## Computed bulk modulus, Young's modulus and Poisson's ratio for crystals that contain zinc

Here are 14 crystals that contain zinc, each with its bulk modulus, Young's modulus and Poisson's ratio as calculated with MACE-MPA-0 in MACE.

| crystal | bulk modulus (GPa) | Young's modulus (GPa) | Poisson's ratio |
|---|---|---|---|
| CaLi4ZnSn2 (R-3m) | 27.2 | 27.1 | 0.3335 |
| Li2ZnSiSe2S2 (C2) | 39.7 | 49.9 | 0.2908 |
| SrZnAl2As (P3m1) | 40.2 | 24.4 | 0.3989 |
| ThLaZn4 (Pmma) | 52.4 | 72.5 | 0.2693 |
| ZnSnSe2 (R-3m) | 57.4 | 47.0 | 0.3637 |
| Mg5ZnSe6 (C2/m) | 62.9 | 96.3 | 0.2448 |
| MgZn7S8 (P3m1) | 66.7 | 75.7 | 0.3109 |
| ZnNiS4 (P2_1/c) | 77.8 | 99.5 | 0.2870 |
| MgZn2HgO4 (Cm) | 98.5 | 80.6 | 0.3635 |
| Mg2ZnCd5O8 (Cm) | 98.6 | 72.5 | 0.3775 |
| ZnCdSi2O6 (R3) | 105.1 | 140.2 | 0.2777 |
| Mn6ZnHgCN (P4mm) | 133.9 | 191.8 | 0.2613 |
| Hf2ZnCdO6 (R3) | 141.5 | 97.3 | 0.3855 |
| MgZn4O5 (R-3m) | 174.1 | 184.6 | 0.3233 |

As a rule, a higher bulk modulus comes with a higher Young's modulus here, with some exceptions. Mg2ZnCd5O8 and Mg5ZnSe6 are an exception. Mg2ZnCd5O8 has a higher bulk modulus than Mg5ZnSe6 (98.6 GPa and 62.9 GPa), but a lower Young's modulus (72.5 GPa and 96.3 GPa). By Young's modulus, Mn6ZnHgCN comes out on top with 191.8 GPa and SrZnAl2As at the bottom with 24.4 GPa.